# Calculated values of volume per atom and formation energy across crystals that contain antimony

The table below lists the calculated volume per atom and formation energy of 10 crystals that contain antimony. All values were obtained with PBEsol+D3(BJ) in SIESTA 5.4.2.

| crystal | structure | volume per atom (Å³) | formation energy (eV/atom) |
|---|---|---|---|
| BaSrAgSbO6 | I-4 | 13.7 | -1.95 |
| Al4GaSb2As3 | I-4m2 | 24.9 | -0.23 |
| Al4InSb2As3 | Cm | 26.0 | -0.19 |
| GaHgSbS | R3m | 26.1 | -0.33 |
| GaIn4SbAs4 | Imm2 | 27.9 | -0.14 |
| AlIn2SbAs2 | Imm2 | 28.0 | -0.13 |
| In4Sb2AsP | Pm | 30.0 | -0.05 |
| Bi4Sb4Te10SeS | P1 | 30.7 | -0.19 |
| GaInSb2 | P3m1 | 31.0 | -0.01 |
| GaIn4Sb5 | Imm2 | 32.8 | -0.01 |

Averaged over the 6 crystals that contain indium, the formation energy is -0.09 eV/atom, compared with -0.68 eV/atom for the remaining ones. The volume per atom and the formation energy largely move together, so a larger volume per atom mostly comes with a higher formation energy. The trend does not hold for Bi4Sb4Te10SeS and AlIn2SbAs2. Although the volume per atom of Bi4Sb4Te10SeS, 30.7 Å³, is larger than that of AlIn2SbAs2, 28.0 Å³, its formation energy is lower, at -0.19 eV/atom against -0.13 eV/atom. Whether all of these crystals can be made is not something these calculations reveal, and some of them have so far existed only on paper.